# Computed effective electron mass and effective hole mass for crystals that contain selenium

The table brings together 11 crystals that contain selenium and their effective electron mass and effective hole mass, every figure the result of a calculation with PBE+D3(BJ), run in VASP. Before any of these values were calculated, the structures were relaxed using PBEsol.

| crystal | electron mass (mₑ) | hole mass (mₑ) |
|---|---|---|
| ZnHgSe2O8 (Pm) | 0.302 | 1.7 |
| GeSnSe3S (P1) | 0.234 | 0.4 |
| Zn5CdSe2S4 (Cm) | 0.141 | 0.4 |
| GeSeS (P1) | 0.750 | 0.5 |
| Mg2Cd2SeS3 (Cm) | 0.186 | 0.6 |
| MgCdSeS (Cm) | 0.164 | 0.4 |
| Mg2Cd2Se3S (Cm) | 0.150 | 0.4 |
| ZnCdTeSe (Pmm2) | 0.073 | 0.2 |
| GeSeS (Pc) | 0.645 | 0.5 |
| Mg7PbTe2Se6 (Amm2) | 0.570 | 2.3 |
| NaLiSe2 (P-6m2) | 0.230 | 1.0 |

- No crystal in the table has an effective electron mass above that of GeSeS (P1), which comes to 0.750 mₑ, and none falls below that of ZnCdTeSe, at 0.073 mₑ.
- The effective hole mass and the effective electron mass move together for most of these crystals, a larger effective hole mass generally coming with a larger effective electron mass.
- The comparison of ZnHgSe2O8 with GeSeS (P1) goes against the trend. With 1.7 mₑ to 0.5 mₑ, ZnHgSe2O8 has the larger effective hole mass, but with 0.302 mₑ to 0.750 mₑ, its effective electron mass is the smaller of the two.
- Those 3 crystals that contain germanium come out at 0.543 mₑ for the mean effective electron mass, and the remaining crystals at 0.227 mₑ.